Results for crystals that contain gallium: effective electron mass, volume per atom and minimum direct gap

The following table holds calculated values of the effective electron mass, volume per atom and minimum direct gap for 10 crystals that contain gallium. The calculations were done with vdW-DF-C09 in SIESTA 5.4.2. The mean atomic mass in the table was not calculated but follows from the formula of each crystal. Calculations of this kind do not show whether all of these crystals can be made, and some of them exist only on paper.

```
crystal            electron mass (mₑ)  volume per atom (Å³)  minimum direct gap (eV)  mean atomic mass (u)
Al2GaB3N6 (Cm)                  0.553                   9.0                     2.12                  20.0
MgAlGaO4 (R3m)                  0.299                  10.5                     2.81                  26.4
Al2GaInO6 (P-3m1)               0.276                  10.4                     2.61                  33.5
GaBP2 (R3m)                     0.312                  16.0                     1.20                  35.6
Sc2GaInO6 (P-3m1)               0.280                  12.3                     2.00                  37.0
GaP (wurtzite)                  0.171                  20.7                     1.27                  50.3
Ga5As2P3 (R3m)                  0.068                  21.7                     0.87                  59.1
AgGaS2 (I-42d)                  0.139                  21.5                     1.05                  60.4
Ga7InAs3P5 (Cm)                 0.060                  22.3                     0.88                  61.4
Lu2GaInO6 (P-3m1)               0.210                  13.6                     0.99                  63.0
```

The effective electron mass ranges from 0.060 mₑ for Ga7InAs3P5 to 0.553 mₑ for Al2GaB3N6. The effective electron mass and the volume per atom broadly run in opposite directions: the crystals with a larger effective electron mass mostly have a smaller volume per atom. An exception is seen with GaBP2 and Al2GaInO6: GaBP2 has the larger effective electron mass (0.312 mₑ against 0.276 mₑ), yet its volume per atom (16.0 Å³) is larger than that of Al2GaInO6 (10.4 Å³). The mean effective electron mass is 0.376 mₑ among the 3 crystals that contain aluminium and 0.177 mₑ among the others.